Calculated minimum direct gaps of crystals of space group P3m1 that contain oxygen

Using VASP and HSE06, we calculated the minimum direct gaps for 10 crystals of space group P3m1 that contain oxygen, and the table shows the results. For the geometry, an earlier relaxation with PBEsol was used. The mean atomic mass is not a calculated result. It follows directly from each crystal's formula.

| crystal | minimum direct gap (eV) | mean atomic mass (u) |
|---|---|---|
| ZnHgO2 | 0.407 | 74 |
| Zn3CdO4 | 1.692 | 47 |
| CaZnCdO3 | 2.009 | 44 |
| Ba2NiPtO6 | 2.448 | 62 |
| LaYIn2O6 | 2.935 | 55 |
| LaYAl2O6 | 4.292 | 38 |
| ScAlO3 | 5.283 | 24 |
| LaYO3 | 6.010 | 55 |
| ZrSi3O8 | 6.063 | 25 |
| Mg4TiSiO8 | 6.312 | 22 |

The minimum direct gap generally moves against the mean atomic mass. Crystals with a higher mean atomic mass mostly show a smaller minimum direct gap, even if not all of them do. Compare LaYO3 with CaZnCdO3. LaYO3 has a higher mean atomic mass, 55 u against 44 u, and still its minimum direct gap, at 6.010 eV, is larger than that of CaZnCdO3, at 2.009 eV. Mg4TiSiO8 has the largest minimum direct gap in the table, at 6.312 eV, and ZnHgO2 the smallest, at 0.407 eV.